## Computed mean nearest-neighbour distance and surface energy across films that contain nickel

The table lists mean nearest-neighbour distance and surface energy for 11 films that contain nickel, all calculated with PBE in VASP 6.6.1.

| crystal | crystal structure | film | mean nearest-neighbour distance (Å) | surface energy (J/m²) |
|---|---|---|---|---|
| NiAs2O6(11-20) | P-31m | 4.9 Å | 1.80 | 0.94 |
| TaAl2Ni(100) | I-4m2 | 7.6 Å | 2.53 | 1.85 |
| ZrNi(001) | Cmcm | 4.1 Å | 2.50 | 1.78 |
| MnNi(110) | P4/mmm | 8.2 Å | 2.48 | 1.75 |
| NiPdGe(010) | Amm2 | 5.5 Å | 2.40 | 1.50 |
| CoNiSi4(100) | Pmmn | 7.6 Å | 2.32 | 1.48 |
| Ni3Pt(001) | C2/c | 7.3 Å | 2.48 | 2.03 |
| NiIrGe2(100) | Pmn2_1 | 3.6 Å | 2.42 | 1.12 |
| NiCu2(111) | fluorite | 15.9 Å | 2.36 | 1.02 |
| NiIr2(0001) | CdI2 type | 12.8 Å | 2.58 | 1.99 |
| CoNiCu(110) | I4mm | 5.3 Å | 2.45 | 2.06 |

CoNiCu(110) has the highest surface energy, at 2.06 J/m². NiAs2O6(11-20) has the lowest, at 0.94 J/m². In crystals whose surface energy is higher, the mean nearest-neighbour distance is mostly larger. The trend fails for CoNiCu(110) and TaAl2Ni(100). Although the surface energy of CoNiCu(110) is higher (2.06 J/m², against 1.85 J/m²), its mean nearest-neighbour distance is smaller, at 2.45 Å against 2.53 Å.